Crystals that contain caesium and their band gaps

We calculated the band gaps of 7 crystals that contain caesium with PBE+rVV10L, using VASP. The results are given in the table. We took the structures from earlier relaxations with PBE. Mean atomic masses are taken from the formulas, not from the calculations.

| crystal | structure | mean atomic mass (u) | band gap (eV) |
|---|---|---|---|
| CsTlBrF | P4mm | 109 | 2.7 |
| Cs3Sb | Fm-3m | 130 | 0.6 |
| CsTlBrCl | P4mm | 113 | 2.9 |
| CsI | CsCl type | 130 | 3.6 |
| CsTlIBr | P4/mmm | 136 | 2.7 |
| Cs2Pb2I3Cl3 | Pmm2 | 117 | 1.9 |
| CsTlHBr | P4mm | 105 | 1.7 |

Across the table, the band gap does not predict the mean atomic mass in any clear way. At 3.6 eV, the band gap of CsI is the largest in the set. The band gap of Cs3Sb is the smallest, at 0.6 eV.